Substitution energy, distance to the site's neighbours and change in volume per atom in point defects in crystals that contain tellurium

Calculated with rev-vdW-DF2 in Quantum ESPRESSO 7.5: substitution energy, distance to the site's neighbours and change in volume per atom of 14 point defects in crystals that contain tellurium.

<table>
<tr><th>crystal</th><th>crystal structure</th><th>defect</th><th>substitution energy (eV)</th><th>mean distance to neighbours (Å)</th><th>change in volume (%)</th></tr>
<tr><td>TaMoTe2S2</td><td>P-6m2</td><td>Sb-doped, cell of 24 atoms</td><td>3.2</td><td>2.6623</td><td>5.8</td></tr>
<tr><td>TiMoTe2S2</td><td>P-6m2</td><td>Sb-doped, cell of 24 atoms</td><td>3.2</td><td>2.6531</td><td>5.6</td></tr>
<tr><td>TaWTeSe3</td><td>P3m1</td><td>Sb-doped, cell of 24 atoms</td><td>3.1</td><td>2.8831</td><td>3.0</td></tr>
<tr><td>WMo3Te6S2</td><td>P-6m2</td><td>Cl-doped, cell of 36 atoms</td><td>0.6</td><td>2.5895</td><td>0.2</td></tr>
<tr><td>NbMoTe2Se2</td><td>P3m1</td><td>V-doped, cell of 24 atoms</td><td>0.0</td><td>2.6120</td><td>-0.1</td></tr>
<tr><td>ZnSnTeSe</td><td>P3m1</td><td>Al-doped, cell of 32 atoms</td><td>0.0</td><td>2.5704</td><td>-0.3</td></tr>
<tr><td>WMo3Te4S4</td><td>P3m1</td><td>Sb-doped, cell of 36 atoms</td><td>0.9</td><td>2.7717</td><td>-0.5</td></tr>
<tr><td>GeBiSbTe4</td><td>R3m</td><td>Ga-doped, cell of 28 atoms</td><td>-0.1</td><td>2.8585</td><td>-0.5</td></tr>
<tr><td>TiPtTe2Se2</td><td>Pm</td><td>S-doped, cell of 24 atoms</td><td>-0.4</td><td>2.4288</td><td>-0.6</td></tr>
<tr><td>TiMoTe3Se</td><td>P3m1</td><td>P-doped, cell of 24 atoms</td><td>1.0</td><td>2.4311</td><td>-0.7</td></tr>
<tr><td>GeSb2Te2Se2</td><td>R3m</td><td>Cd-doped, cell of 28 atoms</td><td>-0.5</td><td>2.8738</td><td>-1.3</td></tr>
<tr><td>WMoTe2SeS</td><td>P3m1</td><td>P-doped, cell of 24 atoms</td><td>0.9</td><td>2.4112</td><td>-1.5</td></tr>
<tr><td>Ge2As2Te5</td><td>P-3m1</td><td>Sb-doped, cell of 36 atoms</td><td>0.6</td><td>2.8929</td><td>-1.5</td></tr>
<tr><td>MoTeSe</td><td>P-3m1</td><td>P-doped, +1.2% biaxial strain in the (0001) plane, cell of 24 atoms</td><td>0.3</td><td>2.4409</td><td>-1.9</td></tr>
</table>

Here the distance to the site's neighbours varies without a clear connection to the change in volume per atom. Mean distance to the site's neighbours: 2.8751 Å for the 3 crystals that contain germanium, 2.5867 Å for the others. 2.8929 Å for Sb-doped Ge2As2Te5 is the largest distance to the site's neighbours listed. The smallest is 2.4112 Å, for P-doped WMoTe2SeS. Each defect is neutral, and its energy counts atoms exchanged with the pure elements.